### Crystals that contain palladium and their Fermi velocity, formation energy and volume per atom

We calculated the Fermi velocity, formation energy and volume per atom of 16 crystals that contain palladium with r2SCAN+rVV10, using VASP, and collected the results in the table.

| crystal | mean Fermi velocity (×10⁵ m/s) | formation energy (eV/atom) | volume per atom (Å³) |
|---|---|---|---|
| CoPd (WC type) | 3.7 | 0.087 | 13.0 |
| FePd (CsCl type) | 3.5 | -0.011 | 13.9 |
| FePd2Pt (Pmmm) | 3.9 | -0.147 | 14.4 |
| FePd3 (Cu3Au type) | 3.7 | -0.157 | 14.3 |
| Nb3Pd (Cmmm) | 4.8 | -0.170 | 17.2 |
| PdTeSe (P3m1) | 6.2 | -0.344 | 22.0 |
| CuPd2Sn (Heusler) | 9.7 | -0.408 | 15.3 |
| MgPd3 (Cu3Au type) | 3.3 | -0.459 | 15.0 |
| TaPd2 (Immm) | 5.4 | -0.466 | 15.5 |
| InPd3 (Cu3Au type) | 3.7 | -0.475 | 15.9 |
| Al2Pd (antifluorite) | 11.1 | -0.619 | 17.0 |
| LiPd2Sn (Heusler) | 9.2 | -0.662 | 15.4 |
| LaPdSn (half-Heusler) | 1.9 | -0.867 | 26.6 |
| ScPdSn (half-Heusler) | 3.7 | -0.888 | 21.4 |
| YPd3 (Cu3Au type) | 4.7 | -0.889 | 17.0 |
| YPdSn (half-Heusler) | 3.2 | -0.944 | 23.9 |

- In most cases a crystal with a higher formation energy than another has a smaller volume per atom.
- Not every pair follows this. For PdTeSe and LiPd2Sn the formation energy is -0.344 eV/atom and -0.662 eV/atom, and the volume per atom is 22.0 Å³ and 15.4 Å³, so PdTeSe has the higher formation energy but the larger volume per atom.
- Compare ScPdSn -0.888 eV/atom, YPdSn -0.944 eV/atom, LaPdSn -0.867 eV/atom: one element moves down its group, yet the formation energy changes direction along the way.
- Among these crystals, YPdSn has the lowest formation energy (-0.944 eV/atom) and CoPd the highest (0.087 eV/atom).
- Averaged over the 3 crystals that contain iron, the formation energy is -0.105 eV/atom. The remaining crystals average -0.546 eV/atom.